# Lattice parameter a, elastic constant C44 and bulk modulus for a set of crystals of space group P4_2/mnm

For 8 crystals of space group P4_2/mnm, the following table gives the lattice parameter a, elastic constant C44 and bulk modulus as calculated with r2SCAN in VASP 6.6.1. We take the mean atomic mass directly from the formula rather than from the calculations.

| crystal | a (Å) | C44 (GPa) | mean atomic mass (u) | bulk modulus (GPa) |
|---|---|---|---|---|
| CdO | 6.12 | 15.0 | 64.2 | 90.8 |
| MgO | 5.49 | 49.2 | 20.2 | 120.7 |
| MgBi2O6 | 4.85 | 69.4 | 59.8 | 139.9 |
| SnO2 | 4.77 | 101.0 | 50.2 | 215.2 |
| MgSb2O6 | 4.66 | 109.2 | 40.4 | 192.1 |
| HfO2 | 4.81 | 113.3 | 70.2 | 235.6 |
| BeO | 4.61 | 138.9 | 12.5 | 208.6 |
| GeO2 | 4.41 | 161.4 | 34.9 | 270.3 |

The elastic constant C44 is highest for GeO2, at 161.4 GPa, and lowest for CdO, at 15.0 GPa. The table shows a general tendency for the elastic constant C44 to decrease as the lattice parameter a increases, although not in every case. An exception is HfO2: its lattice parameter a of 4.81 Å is larger than that of SnO2 (4.77 Å), while its elastic constant C44 of 113.3 GPa is higher than that of SnO2 (101.0 GPa).